The table lists the Young's modulus and elastic constant C44 of 13 crystals that contain ruthenium, calculated with PET-MAD-S 1.6 in UPET 0.3.1.

```
crystal       structure  Young's modulus (GPa)  C44 (GPa)
NbPtRu2          P4/mmm                  368.7      190.2
TaNbRu6          P4/mmm                  230.5      148.6
AlRu          CsCl type                  274.4      124.0
RhRu3             P-6m2                  355.2      117.8
ThRu3B2          P6/mmm                  293.9       95.2
TiTaRu2         Heusler                  217.3       89.9
TiCuAgRu          I-4m2                  121.6       87.0
LaRu3B2          P6/mmm                  222.1       82.5
TiNbRu2         Heusler                  226.1       77.8
HfRuTe     half-Heusler                  138.6       44.9
NbRu2            I4/mmm                  133.1       40.7
Ta2NbRu4W          P4mm                  130.8       32.3
TaRuCN           P4/mmm                  188.7       25.6
```

In most pairs of crystals, the one with the higher Young's modulus also has the higher elastic constant C44. TaRuCN and TiCuAgRu go against this tendency: TaRuCN has the higher Young's modulus (188.7 GPa against 121.6 GPa), yet its elastic constant C44 is lower (25.6 GPa against 87.0 GPa). The elastic constant C44 ranges from 25.6 GPa for TaRuCN to 190.2 GPa for NbPtRu2.